We calculated the surface energy, work function and mean nearest-neighbour distance of 6 films that contain titanium with PBEsol. The calculations were run in Quantum ESPRESSO 7.5, and the results are collected in the table below.

| crystal | crystal structure | film | surface energy (J/m²) | work function (eV) | mean nearest-neighbour distance (Å) |
|---|---|---|---|---|---|
| TiVO4(100) | Cmmm | 12.9 Å | 0.4 | 5.7 | 1.83 |
| TiTaAl4(010) | Amm2 | 3.9 Å | 2.0 | 4.3 | 2.73 |
| ZrTi2N3(10-10) | P-3m1 | 5.3 Å | 3.0 | 4.1 | 1.94 |
| TiNiSi(001) | Pnma | 10.4 Å | 2.9 | 4.0 | 2.37 |
| TiSi2(001) | Fddd | 10.6 Å | 2.1 | 3.8 | 2.51 |
| Ti2C(11-20) | R-3m | 4.6 Å | 3.2 | 3.3 | 2.02 |

The surface energy and the work function tend to run in opposite directions here. Where the surface energy is higher, the work function is mostly smaller. One exception is ZrTi2N3(10-10). Its surface energy is higher than that of TiSi2(001) (3.0 J/m² against 2.1 J/m²), yet its work function is larger (4.1 eV against 3.8 eV).